**Data set: volume per atom and density of crystals of three elements**

CP2K was used with PBEsol to calculate the volume per atom and density of the 8 crystals of three elements tabulated below. Mean atomic mass depends only on the formula, so it is listed as given rather than computed.

| crystal | structure | volume per atom (Å³) | density (g/cm³) | mean atomic mass (u) |
|---|---|---|---|---|
| Cs2PdI6 | I4/mmm | 39.71 | 5.3 | 126 |
| GaInSb2 | R3m | 32.54 | 5.5 | 107 |
| Lu2BiAs | P4/nmm | 29.19 | 9.0 | 158 |
| GeSn3C2 | C222_1 | 20.33 | 6.2 | 75 |
| CaTi2S4 | I4_1/amd | 19.05 | 3.3 | 38 |
| BaSiO3 | P2_12_12_1 | 16.25 | 4.4 | 43 |
| NbVO4 | P-4m2 | 9.84 | 5.8 | 35 |
| GaAlN2 | R-3m | 8.99 | 5.8 | 31 |

Across the set, density ranges from 3.3 g/cm³ for CaTi2S4 to 9.0 g/cm³ for Lu2BiAs. Within this table, density and mean atomic mass show no clear relationship.